The following table gives Debye temperature, minimum optical phonon frequency and Young's modulus for 15 crystals that contain silicon. The values were obtained from PET-OMat-S calculations performed with UPET.

```
crystal      structure  elastic Debye temperature (K)  min. optical phonon at Γ (cm⁻¹)  Young's modulus (GPa)
Si4Pb              R3m                          320.2                               31                   87.1
Co3RuSi8          C2/m                          432.4                               44                  132.4
HfNiPt2Si4          Pm                          251.7                               75                   95.7
Zr3CoNi4Si4         Pm                          439.8                               82                  178.4
Zr4SiGe3          Pmm2                          339.7                               86                  123.8
CoIrSi2           P2_1                          401.7                               86                  215.6
ZrHfSi3             Cc                          365.5                               88                  146.1
Ti3TaSi4          Pmm2                          480.3                              102                  195.8
Ti3IrSi4            Pm                          447.3                              105                  180.1
Ti4Ni4Si3Ge         Pm                          520.7                              123                  214.6
WMoSiC            Pmm2                          440.1                              131                  258.9
ZrCu2Si2        I4/mmm                          455.6                              146                  181.3
TiMoSi2         Pmn2_1                          547.0                              166                  235.6
MoSiN2            P3m1                          686.6                              167                  315.3
NbSi2C3          I-4m2                          561.2                              168                  170.9
```

The Debye temperature ranges from 251.7 K for HfNiPt2Si4 to 686.6 K for MoSiN2. A higher minimum optical phonon frequency is, for the most part, accompanied by a higher Debye temperature.

The tendency does not hold for Zr4SiGe3 compared with Co3RuSi8. Although the minimum optical phonon frequency of Zr4SiGe3 is higher, 86 cm⁻¹ as opposed to 44 cm⁻¹, its Debye temperature of 339.7 K is lower than the 432.4 K of Co3RuSi8. A mean Debye temperature of 557.9 K is found for the 3 entries that contain molybdenum, as against 418.0 K for the others. These results do not indicate whether each crystal can actually be prepared. Some of the crystals exist only in calculations.